Calculation of lattice parameter a and density for crystals of space group P2/m that contain sulfur

Listed below are the lattice parameter a and density of 13 crystals of space group P2/m that contain sulfur. All values were calculated at the r2SCAN+D3(BJ) level, with VASP used throughout.

\begin{tabular}{lrr}
\hline
crystal & a (Å) & density (g/cm³) \\
\hline
ZrSnS4 & 5.90 & 4.069 \\
GeSn3S8 & 8.58 & 4.278 \\
TiSeS & 5.92 & 4.293 \\
Zr3TaS8 & 5.85 & 4.530 \\
ZrSeS & 6.04 & 4.627 \\
Zr2TeSeS2 & 6.51 & 4.859 \\
HfSnS4 & 5.92 & 5.173 \\
Ti2TaReS8 & 5.76 & 5.237 \\
TaReSn2S8 & 6.44 & 5.518 \\
TaNb2ReS8 & 5.73 & 5.866 \\
PtSnS4 & 5.56 & 5.887 \\
HfSeS & 6.08 & 6.753 \\
Pt2Se3S & 8.24 & 8.863 \\
\hline
\end{tabular}

The lattice parameter a ranges from 5.56 Å for PtSnS4 to 8.58 Å for GeSn3S8. From the values obtained, no clear connection between the density and the lattice parameter a is found. The density of GeSn3S8, 4.278 g/cm³, is close to that of TiSeS, 4.293 g/cm³. The lattice parameter a, however, is 8.58 Å for GeSn3S8 and 5.92 Å for TiSeS. In the series TiSeS 5.92 Å, ZrSeS 6.04 Å, HfSeS 6.08 Å, where a single element is replaced by the next element down its group, the lattice parameter a rises at each step.